### Crystals of space group P3m1: calculated density and formation energy

The following table gives calculated values of density and formation energy for 9 crystals of space group P3m1. The calculations were carried out in the unnamed code at the PBEsol level.

```
crystal       density (g/cm³)  formation energy (eV/atom)
B3SbAsN                  5.37                        0.41
In2CuAg                  8.67                        0.15
CoRu                    11.13                        0.13
AlGaAsP3                 3.54                       -0.14
AlGa5SbAs5               5.10                       -0.27
LiCuHBr                  4.36                       -0.37
LaZnAuBi2                9.44                       -0.42
Mg3Hg3Te4Se2             5.89                       -0.57
Zr3HfNb2N6               8.86                       -1.67
```

In the present set, the density varies without any clear dependence on the formation energy.

These results say nothing about whether all of the crystals can be made, and some of them have so far existed only on paper.